### Films with (11-20) faces that contain sulfur, calculated ionisation energy, mean nearest-neighbour distance, minimum direct gap and electron affinity

Using the unnamed code with PBEsol, we computed the ionisation energy, mean nearest-neighbour distance, minimum direct gap and electron affinity of 12 films with (11-20) faces that contain sulfur. The table gives the values.

```json
[
  {"crystal": "Pb5Te2Se2S(11-20)", "crystal structure": "R3m", "film": "4.4 Å", "ionisation energy (eV)": 4.786, "mean nearest-neighbour distance (Å)": 2.82, "minimum direct gap (eV)": 1.425, "electron affinity (eV)": 3.404},
  {"crystal": "ScInS2(11-20)", "crystal structure": "P6_3/mmc", "film": "3.7 Å", "ionisation energy (eV)": 5.394, "mean nearest-neighbour distance (Å)": 2.56, "minimum direct gap (eV)": 1.909, "electron affinity (eV)": 3.485},
  {"crystal": "CdPbSeS(11-20)", "crystal structure": "R3m", "film": "4.2 Å", "ionisation energy (eV)": 5.195, "mean nearest-neighbour distance (Å)": 2.57, "minimum direct gap (eV)": 1.660, "electron affinity (eV)": 3.535},
  {"crystal": "MgCdS2(11-20)", "crystal structure": "P3m1", "film": "6.1 Å", "ionisation energy (eV)": 6.212, "mean nearest-neighbour distance (Å)": 2.42, "minimum direct gap (eV)": 2.575, "electron affinity (eV)": 3.637},
  {"crystal": "Zn2Cd3Te3S2(11-20)", "crystal structure": "R3m", "film": "6.4 Å", "ionisation energy (eV)": 5.478, "mean nearest-neighbour distance (Å)": 2.51, "minimum direct gap (eV)": 1.669, "electron affinity (eV)": 3.808},
  {"crystal": "Zn4CdS5(11-20)", "crystal structure": "R3m", "film": "7.7 Å", "ionisation energy (eV)": 6.050, "mean nearest-neighbour distance (Å)": 2.29, "minimum direct gap (eV)": 2.201, "electron affinity (eV)": 3.849},
  {"crystal": "CdHgTeS(11-20)", "crystal structure": "R3m", "film": "4.4 Å", "ionisation energy (eV)": 5.447, "mean nearest-neighbour distance (Å)": 2.53, "minimum direct gap (eV)": 1.559, "electron affinity (eV)": 3.888},
  {"crystal": "Zn2BeSe2S(11-20)", "crystal structure": "P3m1", "film": "5.7 Å", "ionisation energy (eV)": 5.919, "mean nearest-neighbour distance (Å)": 2.23, "minimum direct gap (eV)": 2.206, "electron affinity (eV)": 3.938},
  {"crystal": "In2CS(11-20)", "crystal structure": "P3m1", "film": "3.8 Å", "ionisation energy (eV)": 5.172, "mean nearest-neighbour distance (Å)": 2.20, "minimum direct gap (eV)": 1.510, "electron affinity (eV)": 4.076},
  {"crystal": "Be3CdSeS3(11-20)", "crystal structure": "R3m", "film": "5.4 Å", "ionisation energy (eV)": 5.860, "mean nearest-neighbour distance (Å)": 2.13, "minimum direct gap (eV)": 1.713, "electron affinity (eV)": 4.147},
  {"crystal": "HgGeS(11-20)", "crystal structure": "–", "film": "9 Å, Ge at the surface", "ionisation energy (eV)": 4.880, "mean nearest-neighbour distance (Å)": 2.49, "minimum direct gap (eV)": 0.936, "electron affinity (eV)": 4.368},
  {"crystal": "ZnHgSeS(11-20)", "crystal structure": "P3m1", "film": "10.1 Å", "ionisation energy (eV)": 5.519, "mean nearest-neighbour distance (Å)": 2.40, "minimum direct gap (eV)": 1.048, "electron affinity (eV)": 4.471}
]
```

As a tendency, a larger minimum direct gap went with a higher ionisation energy in this table. Comparing CdPbSeS(11-20) with ZnHgSeS(11-20) gave an exception. CdPbSeS(11-20) had a larger minimum direct gap, 1.660 eV against 1.048 eV, and still an ionisation energy that was lower, 5.195 eV against 5.519 eV. We split the table into the 3 crystals that contain mercury and the rest. Their mean minimum direct gaps were 1.181 eV and 1.874 eV.